## Calculated band gap and effective electron mass of crystals that contain selenium

For 9 crystals that contain selenium, we calculated band gap and effective electron mass with LDA, using Quantum ESPRESSO 7.5. The results are given in the following table. Before these calculations, all structures were relaxed with r2SCAN. The mean atomic mass listed in the table is not a calculated result. It follows directly from the chemical formula.

```
crystal             band gap (eV)  electron mass (mₑ)  mean atomic mass (u)
Pb5Te2SeS2 (I4mm)            0.57                1.72                 143.4
La2HSe2F (P-6m2)             1.66                0.39                  76.0
La2HSeSF (P3m1)              1.73                0.41                  68.1
MgSc4ZnSe8 (F-43m)           0.39                0.23                  64.4
MgSc2Se4 (spinel)            0.94                0.43                  61.4
NaLi2TaSe3S (Cm)             2.61                1.46                  60.8
Zn4SeS3 (Pmm2)               1.54                0.14                  54.6
Zn5SeS4 (I-4m2)              1.62                0.14                  53.4
Mg2Zn2SeS3 (Pmm2)            1.97                0.18                  44.3
```

A similar mean atomic mass does not imply a similar effective electron mass here. For MgSc2Se4 the mean atomic mass is 61.4 u and the effective electron mass 0.43 mₑ, for NaLi2TaSe3S the mean atomic mass is 60.8 u and the effective electron mass 1.46 mₑ. When the crystals are compared pairwise, the one with the higher mean atomic mass mostly has the larger effective electron mass too. Not every pair follows the rule. For La2HSe2F the mean atomic mass is 76.0 u and for NaLi2TaSe3S it is 60.8 u, yet the effective electron mass of La2HSe2F (0.39 mₑ) is smaller than that of NaLi2TaSe3S (1.46 mₑ).